Below, 8 single layers are listed together with their band gap and in-plane Young's modulus. All values were computed in GPAW with r2SCAN.

| crystal | band gap (eV) | in-plane Young's modulus (N/m) |
|---|---|---|
| InBiPI | 0.000 | 48.38 |
| HgSnS2 | 0.624 | 23.83 |
| TaMoTe4 | 0.000 | 67.86 |
| ZnBr2 | 4.078 | 32.67 |
| Sb | 1.567 | 36.48 |
| PbI2 | 2.918 | 14.63 |
| C | 0.000 | 363.70 |
| ReSeS | 0.000 | 45.49 |

A larger band gap is, for most entries, accompanied by a lower in-plane Young's modulus. Compared with HgSnS2, ZnBr2 combines a larger band gap (4.078 eV versus 0.624 eV) with a higher in-plane Young's modulus (32.67 N/m versus 23.83 N/m), contrary to the tendency stated above.